**Calculated elastic constant C11, minimum optical phonon frequency and longitudinal speed of sound for crystals that contain copper**

I ran 13 crystals that contain copper through MACE at the MACE-MPA-0 level. The table gives their elastic constant C11, minimum optical phonon frequency and longitudinal speed of sound.

| crystal | structure | C11 (GPa) | min. optical phonon at Γ (cm⁻¹) | longitudinal speed of sound (km/s) |
|---|---|---|---|---|
| Al3CoCu | P3m1 | 230.82 | 164.73 | 7.1 |
| ZrNi4Cu | F-43m | 272.04 | 107.29 | 5.9 |
| CoCu | P4/nmm | 194.22 | 123.58 | 5.1 |
| CuAu | P4/mmm | 162.67 | 138.21 | 3.5 |
| Cu4Pt | R-3m | 270.85 | 54.31 | 4.5 |
| TiCu2AgMo | I4mm | 195.25 | 79.31 | 4.7 |
| Ga2CuAuO4 | P-6m2 | 182.45 | 46.25 | 4.9 |
| NbCu5 | R-3c | 232.72 | 59.38 | 4.9 |
| Ti2AlCu | I4/mmm | 133.18 | 148.08 | 5.8 |
| NiCuPt | P3m1 | 325.81 | 80.85 | 4.6 |
| Co2CuW | P3m1 | 310.35 | 70.93 | 4.7 |
| ZrCu2Ag | Heusler | 132.34 | 125.26 | 4.4 |
| Nb2Co8CuMo | P-4m2 | 313.12 | 65.03 | 5.8 |

Al3CoCu has the highest longitudinal speed of sound, at 7.1 km/s. CuAu has the lowest, at 3.5 km/s. In this set, elastic constant C11 and longitudinal speed of sound look unrelated. Compare ZrNi4Cu and Ti2AlCu. Their longitudinal speeds of sound are close, 5.9 km/s and 5.8 km/s. Their elastic constants C11, 272.04 GPa and 133.18 GPa, are clearly apart. The 4 crystals that contain cobalt have a mean longitudinal speed of sound of 5.7 km/s. The others average 4.8 km/s.

These calculations do not show whether all of these crystals can be made. Some exist only on paper.